Effective hole mass, density, volume per atom and minimum direct gap for a set of crystals of four elements

For this exercise we took 7 crystals of four elements and calculated their effective hole mass, density, volume per atom and minimum direct gap with r2SCAN, using VASP. The results are in the table.

| crystal | hole mass (mₑ) | density (g/cm³) | volume per atom (Å³) | minimum direct gap (eV) |
|---|---|---|---|---|
| Cs2Sn2BrCl5 (I4/mmm) | 0.09 | 3.583 | 35.2 | 0.83 |
| CaTaNO2 (P4/mmm) | 0.31 | 6.921 | 12.8 | 0.86 |
| AlInBN3 (P3m1) | 0.59 | 5.107 | 10.5 | 1.41 |
| BeCd2Te2Se (I-4m2) | 0.27 | 5.470 | 28.7 | 1.42 |
| AlGaInP3 (P3m1) | 0.28 | 3.816 | 22.1 | 1.51 |
| Hf2SiSnO8 (Pmmm) | 2.16 | 7.763 | 11.3 | 2.65 |
| Y2TaNbO8 (P2) | 1.82 | 6.542 | 12.3 | 4.27 |

The minimum direct gap and the effective hole mass tended to move together. Crystals whose minimum direct gap was larger mostly had an effective hole mass that was larger. Not all crystals followed this. Compared with CaTaNO2, BeCd2Te2Se had a larger minimum direct gap, 1.42 eV against 0.86 eV, and still a smaller effective hole mass, 0.27 mₑ against 0.31 mₑ. Of all the crystals, Y2TaNbO8 had the largest minimum direct gap (4.27 eV), while Cs2Sn2BrCl5 had the smallest (0.83 eV).

We should add that not every crystal in this list is known to be makeable. Calculations like ours do not show this, and some of the crystals exist only on paper.